I ran PBE calculations in the unnamed code for 13 crystals that contain scandium, and the table below gives the formation energy, volume per atom and band gap that came out of them. PBE usually gives volumes slightly larger than measured, and so densities that are slightly too low.

```
crystal                   formation energy (eV/atom)  volume per atom (Å³)  band gap (eV)
ScTi2V (Pmm2)                                   0.16                 17.78           0.00
Sc2Nb2AgAu (P-1)                               -0.12                 19.57           0.00
Sc8Te (P-62m)                                  -0.28                 24.40           0.00
ScNb3Al12 (P4mm)                               -0.37                 16.35           0.00
Y2ScAl2In3N8 (Cmm2)                            -0.65                 12.33           0.23
ScNb2VB4 (Amm2)                                -0.66                 11.21           0.00
ScGaN2 (P-4m2)                                 -0.94                 13.19           1.84
LaSc3N4 (Pm-3m)                                -1.45                 13.57           0.00
KScTi2O6 (P4/mmm)                              -2.78                 11.53           1.40
YScO3 (cubic perovskite)                       -3.06                 12.90           2.39
ScNbO4 (P2/c)                                  -3.08                 11.89           3.51
Gd3Sc4InO12 (P3m1)                             -3.10                 12.63           2.03
YScTa2O8 (P2)                                  -3.21                 12.50           4.16
```

No crystal in the table has a formation energy above that of ScTi2V, which is 0.16 eV/atom, or below that of YScTa2O8, which is -3.21 eV/atom. The band gap tends to move opposite to the formation energy, in the sense that crystals whose formation energy is higher mostly have a smaller band gap.

Not every pair fits, though. Y2ScAl2In3N8 has a formation energy of -0.65 eV/atom and LaSc3N4 one of -1.45 eV/atom, so Y2ScAl2In3N8 is the one with the higher formation energy, and still its band gap of 0.23 eV is larger than the 0.00 eV of LaSc3N4. Among the crystals that contain oxygen, of which there are 5, the mean formation energy comes to -3.05 eV/atom. The other crystals have a mean of -0.54 eV/atom.